# Computed lattice parameter a, effective electron mass and band gap of crystals of space group Fd-3m

Each row of the table is one of 12 crystals of space group Fd-3m. The columns hold lattice parameter a, effective electron mass and band gap, and these were computed in the unnamed plane-wave code with r2SCAN.

| crystal | a (Å) | electron mass (mₑ) | band gap (eV) |
|---|---|---|---|
| In2Sn2O7 | 10.23 | 0.18 | 1.1 |
| TaAgO3 | 10.42 | 0.45 | 1.4 |
| Sr2NF | 10.64 | 0.39 | 1.7 |
| ScInN2 | 9.16 | 0.31 | 2.1 |
| Sn2Sb2O7 | 10.52 | 0.40 | 2.4 |
| In2Si2O7 | 9.43 | 0.31 | 2.7 |
| Gd2Ti2O7 | 10.18 | 0.92 | 3.2 |
| La2Ti2O7 | 10.43 | 0.94 | 3.3 |
| Y2Zr2O7 | 10.49 | 0.75 | 3.4 |
| Si3N4 | 7.73 | 0.38 | 4.0 |
| La2Zr2O7 | 10.81 | 1.09 | 4.6 |
| La2Hf2O7 | 10.77 | 2.19 | 4.8 |

Sorting the rows by effective electron mass reveals a pattern. Crystals whose effective electron mass is larger tend to have a band gap that is larger, though not in every case. The tendency does not hold everywhere. Take TaAgO3 and In2Si2O7. The effective electron mass of TaAgO3 is 0.45 mₑ and that of In2Si2O7 is 0.31 mₑ, so TaAgO3 has the larger effective electron mass. Even so, the band gap of TaAgO3 is smaller than that of In2Si2O7, 1.4 eV compared with 2.7 eV.